For 11 crystals of two elements, I give the density of states near the Fermi level and Fermi velocity below. These are calculated values, obtained with LDA as implemented in ABINIT. Structures had been relaxed with PBE prior to these runs. The mean atomic mass is not a calculated result. It follows directly from the formula.

| crystal | structure | DOS within 0.2 eV of the Fermi level (states/eV per atom) | mean atomic mass (u) | mean Fermi velocity (×10⁵ m/s) |
|---|---|---|---|---|
| ReW | Cmmm | 0.87 | 185.03 | 6.8 |
| GaP | I-4m2 | 0.34 | 50.35 | 11.8 |
| ZrTi | CsCl type | 2.16 | 69.55 | 3.1 |
| SrP2 | I4/mmm | 0.57 | 49.86 | 6.1 |
| NbGe2 | I4/mmm | 0.32 | 79.39 | 6.9 |
| TaMo2 | CdI2 type | 0.53 | 124.28 | 7.1 |
| MgB2 | P6/mmm | 0.24 | 15.31 | 8.3 |
| Al2Ga | Immm | 0.40 | 41.23 | 13.2 |
| NbC | rock salt | 0.37 | 52.46 | 8.0 |
| SiC | WC type | 0.29 | 20.05 | 10.7 |
| HfN | WC type | 0.78 | 96.25 | 3.4 |

The highest Fermi velocity in the table belongs to Al2Ga, at 13.2 ×10⁵ m/s, and the lowest to ZrTi, at 3.1 ×10⁵ m/s. Where the Fermi velocity is higher, the density of states near the Fermi level is usually lower. Al2Ga and NbGe2 do not fit the tendency. With 13.2 ×10⁵ m/s against 6.9 ×10⁵ m/s, Al2Ga has the higher Fermi velocity, while its density of states near the Fermi level of 0.40 states/eV per atom is higher than the 0.32 states/eV per atom of NbGe2.